Shear modulus and elastic constant C13 of crystals that contain aluminium: calculated values

The shear modulus and elastic constant C13 of 14 crystals that contain aluminium are given below. These values come from calculations with PET-OMat-S in UPET 0.3.1.

| crystal | shear modulus (GPa) | C13 (GPa) |
|---|---|---|
| ZrHfAlN3 (P3m1) | 141.5 | 124.05 |
| Y2AlN3 (I4/mmm) | 111.7 | 83.57 |
| Al2CoCu (I4/mmm) | 66.6 | 122.09 |
| Al6Co3Ni2Ag (P-3m1) | 55.7 | 85.76 |
| HfAl (P4/mmm) | 52.4 | 74.04 |
| Al5Cu5Ru2 (R3) | 43.2 | 86.91 |
| BaZrAl6 (P4/mmm) | 39.2 | 34.15 |
| TaAlN2 (P-6) | 38.4 | 100.86 |
| MgAl4As4Se (R3m) | 33.0 | 31.43 |
| Al4Sb3As (R3m) | 29.7 | 26.16 |
| Al5Bi2Sb3 (R3m) | 25.8 | 21.23 |
| AlIn6Sb4P3 (R3m) | 22.0 | 24.59 |
| BaHfAl4Au4 (P4mm) | 21.0 | 71.40 |
| Mg2NbAlS6 (R3) | 20.4 | 23.88 |

The highest shear modulus in the table belongs to ZrHfAlN3, at 141.5 GPa. The lowest belongs to Mg2NbAlS6, at 20.4 GPa. A tendency appears when we sort by the elastic constant C13. As the elastic constant C13 becomes higher, the shear modulus mostly becomes higher.

An exception to the trend: TaAlN2 has a higher elastic constant C13 than Y2AlN3 (100.86 GPa against 83.57 GPa), but a lower shear modulus (38.4 GPa against 111.7 GPa). The elastic constant C13 hardly separates ZrHfAlN3 from Al2CoCu: 124.05 GPa against 122.09 GPa. The shear modulus separates them clearly: 141.5 GPa against 66.6 GPa. Consider only the 3 crystals that contain nitrogen. Their mean shear modulus comes to 97.2 GPa. The remaining crystals give a mean of 37.2 GPa.